The table below lists the Debye temperature and volume per atom of 8 crystals that contain manganese, all calculated with CHGNet 0.3.0 in the chgnet package.

| crystal | structure | elastic Debye temperature (K) | volume per atom (Å³) |
|---|---|---|---|
| MnCuSb | half-Heusler | 159.11 | 18.627 |
| Mn2SeSO8 | Amm2 | 319.69 | 13.283 |
| Mn4ZnO8 | C2/m | 337.94 | 11.896 |
| MnIn2FeO6 | P-6m2 | 419.03 | 12.286 |
| Mn3SeO6 | R-3 | 423.52 | 11.818 |
| Sr2MnSnO6 | P4/mmm | 470.49 | 12.905 |
| CsMnF3 | cubic perovskite | 277.68 | 16.768 |
| Li4Mn3FeAs4O16 | Pm | 335.54 | 12.026 |

At the top of the range for Debye temperature stood Sr2MnSnO6 with 470.49 K, and at the bottom stood MnCuSb with 159.11 K. A larger volume per atom tended to go with a lower Debye temperature in this table. One case ran the other way: Sr2MnSnO6, with the larger volume per atom (12.905 Å³ against 11.896 Å³ for Mn4ZnO8), had a Debye temperature of 470.49 K, higher than the 337.94 K of Mn4ZnO8.